We calculated density, volume per atom and formation energy for 10 crystals of space group Pmm2. The runs used PBE in the unnamed plane-wave code. Results are in the table. Mean atomic mass is included for reference. It is derived from the formula alone.

| crystal | density (g/cm³) | volume per atom (Å³) | mean atomic mass (u) | formation energy (eV/atom) |
|---|---|---|---|---|
| Zr3Ta3Sb2 | 10.88 | 20.220 | 132.51 | -0.193 |
| Hf4Ta3VSi8 | 9.54 | 16.673 | 95.78 | -0.337 |
| Ti2TaCo8Ni | 9.42 | 11.846 | 67.24 | -0.271 |
| Hf3Ti2Ta3Si8 | 8.83 | 16.444 | 87.42 | -0.375 |
| Hf2TiTaSi4 | 8.78 | 16.507 | 87.27 | -0.395 |
| Al2Cd3Pd3 | 8.57 | 17.204 | 88.81 | -0.323 |
| Zr2HfNbO8 | 7.12 | 11.308 | 48.49 | -3.109 |
| Ti5Ta3Si8 | 6.90 | 15.140 | 62.93 | -0.417 |
| HfSi3O8 | 5.82 | 9.288 | 32.56 | -2.618 |
| Ga2In2AsP3 | 4.59 | 24.259 | 67.12 | -0.298 |

In most cases, a larger volume per atom goes with a higher mean atomic mass. An exception: Ga2In2AsP3 has a larger volume per atom than Hf4Ta3VSi8 (24.259 Å³, 16.673 Å³), but a lower mean atomic mass (67.12 u, 95.78 u).

Measured volumes are usually slightly smaller than those from PBE. The calculated densities are then slightly too low.